Crystals that contain cadmium: transverse speed of sound and shear modulus

The table gives calculated transverse speed of sound and shear modulus for 13 crystals that contain cadmium. The calculations were done in SevenNet at the SevenNet-l3i5 level.

```
crystal        structure  transverse speed of sound (km/s)  shear modulus (GPa)
In2CdTe2Se2           C2                              1.50                   12
MgCdPb2Sb4           I-4                              1.09                    7
Mg2ZnCdS4         P4/mmm                              2.96                   35
MgCd2Hg3Se6         P3m1                              1.49                   14
MgZn3Cd2O6            R3                              2.38                   31
Mg2Zn5CdO8            Pm                              2.70                   36
CdAuP3              C2/m                              1.44                   13
ZnCd5Te3Se3           Cm                              1.55                   13
Mn2AlInCd2Cu2       P4mm                              1.82                   26
CdCuO2             P-4m2                              1.96                   27
CdSnAs2            I-42d                              1.74                   16
Mg2Zn3CdO6            Cm                              2.75                   36
Mg2ZnCdO4           P4mm                              2.93                   47
```

Most of the time, the crystals whose transverse speed of sound is higher are also the ones whose shear modulus is higher. One case that goes against this is In2CdTe2Se2 compared with CdAuP3. With a transverse speed of sound of 1.50 km/s against 1.44 km/s, In2CdTe2Se2 has the higher transverse speed of sound, but its shear modulus of 12 GPa is lower than the 13 GPa of CdAuP3. The highest shear modulus we found belongs to Mg2ZnCdO4, at 47 GPa. The lowest belongs to MgCdPb2Sb4, at 7 GPa. The 5 crystals that contain oxygen have a mean shear modulus of 35 GPa, compared with 17 GPa for the others.